SIESTA was used with WC to calculate volume per atom, formation energy and lattice parameter c. The calculations cover 6 crystals with the rutile structure. The table below gives the results. The column for mean atomic mass does not come from the calculations. It is derived from the formula of each crystal.

| crystal | volume per atom (Å³) | formation energy (eV/atom) | c (Å) | mean atomic mass (u) |
|---|---|---|---|---|
| RuSe2 | 20.4 | -0.1432 | 3.8351 | 86.34 |
| RuS2 | 17.2 | -0.5011 | 3.6408 | 55.06 |
| SnO2 | 12.6 | -1.7035 | 3.2670 | 50.24 |
| PbO2 | 14.8 | -0.7983 | 3.4779 | 79.73 |
| SiO2 | 7.9 | -2.8315 | 2.6887 | 20.03 |
| WO2 | 11.0 | -2.0265 | 2.6851 | 71.95 |

Sorted by volume per atom, the crystals stand in exactly the same order as sorted by formation energy. There is no exception. The highest formation energy in the table is that of RuSe2, -0.1432 eV/atom. The lowest is that of SiO2, -2.8315 eV/atom.